## Substitution energy and density of states near the Fermi level of sulfur-doped crystals

Below are the substitution energy and density of states near the Fermi level for 10 sulfur-doped crystals. All values come from PBEsol calculations that I ran in GPAW 26.7.0.

| crystal | crystal structure | defect | substitution energy (eV) | DOS within 0.4 eV of the Fermi level (states/eV per atom) |
|---|---|---|---|---|
| MgCr5Se8 | F-43m | S-doped, cell of 28 atoms | -0.33 | 0.310 |
| WP2 | Cmc2_1 | S-doped, cell of 36 atoms | 0.28 | 0.180 |
| Hf2Ta2NbC5 | C2/m | S-doped, cell of 30 atoms | 0.40 | 0.279 |
| AgAsPI | Pmm2 | S-doped, cell of 32 atoms | -0.88 | 0.310 |
| ZrRuP | Pnma | S-doped, cell of 24 atoms | 0.58 | 0.535 |
| SiC | Pmm2 | S-doped, cell of 48 atoms | 0.75 | 0.163 |
| In2Fe2SeC | P4mm | S-doped, cell of 24 atoms | -0.39 | 0.569 |
| Zr2HfTiN2 | Amm2 | S-doped, cell of 24 atoms | 1.17 | 0.493 |
| MoN | P6_3mc | S-doped, cell of 32 atoms | 1.70 | 0.433 |
| TiMoP2 | Imm2 | S-doped, cell of 36 atoms | -0.08 | 0.310 |

There is no consistent pattern linking substitution energy to density of states near the Fermi level among these entries. Of all entries, S-doped In2Fe2SeC shows the highest density of states near the Fermi level (0.569 states/eV per atom), while S-doped SiC shows the lowest density of states near the Fermi level (0.163 states/eV per atom).